The following volume per atom, band gap and density values were obtained from VASP 6.6.1 calculations with RPBE. The set comprised 6 crystals of space group P6_3/mmc that contain aluminium. Unlike the other columns, the mean atomic mass came directly from the composition.

| crystal | volume per atom (Å³) | band gap (eV) | density (g/cm³) | mean atomic mass (u) |
|---|---|---|---|---|
| Ta3AlC2 | 13.568 | 0.00 | 12.11 | 99 |
| Al3Ir | 15.805 | 0.00 | 7.17 | 68 |
| AlBiO3 | 13.425 | 1.46 | 7.02 | 57 |
| AlInO3 | 11.508 | 2.07 | 5.48 | 38 |
| YAlO3 | 12.267 | 3.56 | 4.44 | 33 |
| YAl3 | 20.191 | 0.00 | 3.49 | 42 |

The 3 crystals that contain oxygen had a mean band gap of 2.36 eV, the others one of 0.00 eV. Crystals with a larger band gap generally had a smaller volume per atom. YAlO3 and AlInO3 went against this trend. YAlO3 had the larger band gap of the two (3.56 eV against 2.07 eV), yet its volume per atom was larger: 12.267 Å³ against 11.508 Å³.